The following table holds mean nearest-neighbour distance and maximum atomic spin moment of 16 crystals that contain neodymium, as computed with PBEsol in the unnamed plane-wave code. Unlike the other columns, the mean atomic mass is read off the formula rather than computed.

```
crystal      structure  mean atomic mass (u)  mean nearest-neighbour distance (Å)  max. spin moment of an atom (μB)
Nd2GaAu2Bi       P-6m2                 160.2                                2.883                              3.40
NdSm         NiAs type                 147.3                                3.560                              6.08
NdCdPd           P-62m                 121.0                                2.889                              3.36
NdSmZn2        Heusler                 106.3                                3.127                              5.67
NdGa3       Cu3Au type                  88.4                                3.010                              3.18
LaNd3S4          Pm-3m                  87.5                                2.856                              3.31
LaNdS2          P4/mmm                  86.8                                2.873                              3.32
Nd2SeO2          P-3m1                  79.9                                2.454                              2.87
NdFeAsO         P4/nmm                  72.8                                2.283                              2.85
Nd2CoO4           Fmmm                  58.8                                2.066                              2.93
Nd2MnO4           Fmmm                  58.2                                2.099                              3.07
NdBC              I4mm                  55.7                                1.760                              2.82
CaNdMg4          F-43m                  46.9                                3.242                              3.59
Nd2AlFeO6        Fm-3m                  46.7                                2.013                              3.07
NdAl2BO6           R32                  30.5                                1.700                              2.80
NdB6             Pm-3m                  29.9                                1.839                              3.28
```

We see a general tendency for a larger maximum atomic spin moment to go with a larger mean nearest-neighbour distance. NdB6 and Nd2SeO2 do not fit the tendency. With the larger maximum atomic spin moment (3.28 μB against 2.87 μB), NdB6 still has the smaller mean nearest-neighbour distance (1.839 Å against 2.454 Å). LaNd3S4 matches NdB6 closely in maximum atomic spin moment (3.31 μB against 3.28 μB) but not in mean nearest-neighbour distance, where it has 2.856 Å against 1.839 Å.